The table lists lattice parameter a and density for 9 crystals with the rock-salt structure, calculated with revPBE+D3 in VASP. The mean atomic mass is fixed by the formula and is not a result of the runs.

| crystal | mean atomic mass (u) | a (Å) | density (g/cm³) |
|---|---|---|---|
| CdO | 64.20 | 4.81 | 7.67 |
| PbSe | 143.09 | 6.21 | 7.95 |
| EuS | 92.01 | 5.80 | 6.27 |
| HfC | 95.25 | 4.61 | 12.88 |
| PbTe | 167.40 | 6.54 | 7.97 |
| NiO | 37.35 | 4.21 | 6.65 |
| InHg | 157.70 | 6.02 | 9.60 |
| InTe | 121.21 | 6.27 | 6.55 |
| AlN | 20.49 | 4.04 | 4.13 |

Crystals with a higher mean atomic mass mostly have a higher density, with some exceptions. One exception: the mean atomic mass of PbSe is higher than that of HfC, 143.09 u against 95.25 u, yet its density, 7.95 g/cm³, is lower than 12.88 g/cm³. PbSe has the heavier atoms but is less dense than HfC, because its atoms take up more room (29.9 Å³ per atom against 12.3 Å³). Density is highest for HfC (12.88 g/cm³) and lowest for AlN (4.13 g/cm³).